### Calculated substitution energy and gap between filled and empty levels of point defects in crystals that contain caesium

Calculations with PBEsol in Quantum ESPRESSO 7.5 provided the substitution energy and gap between filled and empty levels for the 20 point defects in crystals that contain caesium in the following table.

| crystal | crystal structure | defect | substitution energy (eV) | gap between filled and empty levels (eV) |
|---|---|---|---|---|
| CsRbSnI6 | F-43m | Ga-doped, cell of 36 atoms | 0.675 | 0.0 |
| Cs2PdI6 | Fm-3m | Pt-doped, cell of 36 atoms | −0.150 | 0.0 |
| Cs2AgSbCl6 | Fm-3m | Te-doped, cell of 30 atoms | 2.667 | 0.0 |
| CsGeBr3 | R3m | In-doped, cell of 35 atoms | −0.121 | 0.0 |
| CsAlO2 | I4_1/amd | Si-doped, −1% biaxial strain in the (001) plane, cell of 32 atoms | 2.767 | 0.0 |
| CsICl2 | R-3m | Se-doped, cell of 32 atoms | 1.489 | 0.0 |
| CsRbNiF6 | F-43m | Sr-doped, cell of 36 atoms | −3.389 | 0.0 |
| Cs2CdSe2O6 | R-3m | Al-doped, cell of 44 atoms | −1.458 | 0.0 |
| CsHgSb | P6_3/mmc | Te-doped, cell of 24 atoms | −0.366 | 0.0 |
| Cs2TiCl6 | Fm-3m | S-doped, cell of 36 atoms | 2.929 | 0.0 |
| CsRbIn2Te4 | C2 | P-doped, cell of 32 atoms | 1.889 | 0.1 |
| CsRbCl2 | P4/mmm | Te-doped, cell of 32 atoms | 3.736 | 0.2 |
| Cs2YAgCl6 | Fm-3m | Te-doped, cell of 30 atoms | 3.228 | 0.3 |
| Cs2IF | P4/mbm | S-doped, cell of 32 atoms | 2.589 | 0.6 |
| CsLi2Cl3 | Cmcm | Mn-doped, cell of 24 atoms | 4.034 | 0.6 |
| Cs2PbO3 | Cmc2_1 | Sn-doped, cell of 36 atoms | −2.232 | 1.6 |
| CsRb3H4 | Pm-3m | K-doped, cell of 32 atoms | −0.120 | 2.4 |
| CsCdF3 | cubic perovskite | Mg-doped, cell of 35 atoms | −3.958 | 3.5 |
| Cs2NaLaCl6 | Fm-3m | K-doped, cell of 40 atoms | 0.131 | 5.0 |
| Cs2LiIrC6N6 | Fm-3m | K-doped, cell of 32 atoms | 0.567 | 5.1 |

At 4.034 eV, the substitution energy of Mn-doped CsLi2Cl3 is the highest in the table, while Mg-doped CsCdF3 has the lowest, −3.958 eV. Sorting the entries by gap between filled and empty levels gives no recognizable pattern in the substitution energy.